**Computed lattice parameter c, maximum zone-centre phonon frequency without LO shift and Debye temperature for crystals of the CdI2 type**

Listed below are 12 crystals of the CdI2 type together with their lattice parameter c, maximum zone-centre phonon frequency without LO shift and Debye temperature. These values were obtained from calculations with PET-OMAD-S performed in UPET.

| crystal | c (Å) | max. phonon at Γ, no LO shift (cm⁻¹) | elastic Debye temperature (K) |
|---|---|---|---|
| PdTe2 | 4.9157 | 179 | 211.8 |
| Nb2Mo | 2.8302 | 187 | 297.6 |
| NaGe2 | 5.0233 | 244 | 228.2 |
| NbRe2 | 2.7342 | 237 | 312.3 |
| LiAg2 | 6.8320 | 373 | 260.2 |
| SrGe2 | 5.0716 | 222 | 254.4 |
| NbMo2 | 2.7678 | 225 | 366.6 |
| Al2Mo | 2.6876 | 433 | 504.9 |
| V2B | 4.5018 | 651 | 472.2 |
| SrSi2 | 5.0020 | 426 | 348.7 |
| BaSi2 | 5.2228 | 413 | 315.6 |
| V2C | 4.4995 | 697 | 587.3 |

The maximum zone-centre phonon frequency without LO shift ranged from 179 cm⁻¹ for PdTe2 to 697 cm⁻¹ for V2C. In most cases, a higher maximum zone-centre phonon frequency without LO shift was accompanied by a higher Debye temperature. A comparison of NaGe2 and Nb2Mo gave a contrary result: NaGe2 had a higher maximum zone-centre phonon frequency without LO shift (244 cm⁻¹, against 187 cm⁻¹ for Nb2Mo), but its Debye temperature was lower (228.2 K, against 297.6 K).